Calculated mean nearest-neighbour distance, density and formation energy for crystals of space group Cm

Using GPAW 26.7.0 with r2SCAN, the mean nearest-neighbour distance, density and formation energy of 14 crystals of space group Cm were calculated, and they are listed in the following table.

```
crystal	mean nearest-neighbour distance (Å)	density (g/cm³)	formation energy (eV/atom)
Cd6Te4SeS	2.69	5.582	-0.614
Cd4TeSe2S	2.62	5.434	-0.700
WMo2Si5Ge	2.59	7.926	-0.336
Cu4SiSnTe6	2.57	5.913	-0.149
Mg2ZnCdSe4	2.52	4.348	-1.128
AlInAuAs3	2.50	6.207	-0.163
Zn2TeS	2.42	5.101	-0.718
Al5InAs3P3	2.41	3.484	-0.630
SiGe	2.39	3.898	0.018
Si7Ge5	2.38	3.647	0.423
ZrSi5Ge4C2	2.13	4.131	0.108
ScAl2B5P8	2.08	2.771	-0.266
Si5Sn2C3	2.02	4.321	0.313
B4PN3	1.63	3.294	-0.638
```

The density of WMo2Si5Ge, 7.926 g/cm³, is the highest value in the table, and that of ScAl2B5P8, 2.771 g/cm³, is the lowest. The mean nearest-neighbour distance and the density tend to rise together: a larger mean nearest-neighbour distance usually goes with a higher density.

Compared with Si5Sn2C3, Al5InAs3P3 has a larger mean nearest-neighbour distance (2.41 Å against 2.02 Å) but a lower density (3.484 g/cm³ against 4.321 g/cm³), which runs against the trend. Likewise, Cd4TeSe2S has a larger mean nearest-neighbour distance than AlInAuAs3 (2.62 Å and 2.50 Å), while its density is lower, with 5.434 g/cm³ compared with 6.207 g/cm³. On average, the density is 3.183 g/cm³ for the 3 crystals that contain phosphorus and 5.137 g/cm³ for the rest.